**A look at effective electron mass, effective hole mass and formation energy in crystals of space group Cmmm**

For 16 crystals of space group Cmmm, the effective electron mass, effective hole mass and formation energy listed here come from calculations with r2SCAN, carried out in GPAW.

| crystal | electron mass (mₑ) | hole mass (mₑ) | formation energy (eV/atom) |
|---|---|---|---|
| LaTaO4 | 0.784 | 1.310 | -3.2429 |
| SiGeO4 | 0.360 | 1.290 | -2.2891 |
| HfGeO4 | 0.362 | 1.674 | -2.7087 |
| Hf2SiGeO8 | 0.435 | 1.704 | -2.9024 |
| Rb2Pt3Se2S2 | 0.788 | 1.047 | -0.8354 |
| ZrHf2GeO8 | 0.742 | 2.058 | -3.2019 |
| TaAlO4 | 0.887 | 1.642 | -3.1339 |
| La2ScTaO7 | 1.820 | 1.324 | -3.4202 |
| YNbO4 | 0.889 | 2.279 | -3.3146 |
| CaZnO2 | 0.354 | 3.518 | -2.2585 |
| YTaO4 | 0.895 | 2.314 | -3.4165 |
| HfSiGeSnO8 | 0.377 | 1.564 | -2.4473 |
| SiGeSn2O8 | 0.259 | 1.410 | -2.0072 |
| TiGeO4 | 0.613 | 1.673 | -2.5479 |
| Sr4MgZnN4 | 0.274 | 0.791 | -0.6598 |
| ZrGeO4 | 0.394 | 1.726 | -2.6730 |

There is a general trend linking the two properties. Crystals whose formation energy is higher mostly have an effective electron mass that is smaller. Not every crystal follows suit. Although Rb2Pt3Se2S2 exceeds HfGeO4 in formation energy, with -0.8354 eV/atom against -2.7087 eV/atom, its effective electron mass of 0.788 mₑ is larger than that of HfGeO4, which is 0.362 mₑ.

Taken as a group, the 4 crystals that contain tantalum reach an average effective electron mass of 1.097 mₑ, whereas the rest average 0.487 mₑ. A near tie in formation energy (-3.4202 eV/atom for La2ScTaO7, -3.4165 eV/atom for YTaO4) does not carry over to the effective electron mass, which is 1.820 mₑ for La2ScTaO7 and 0.895 mₑ for YTaO4.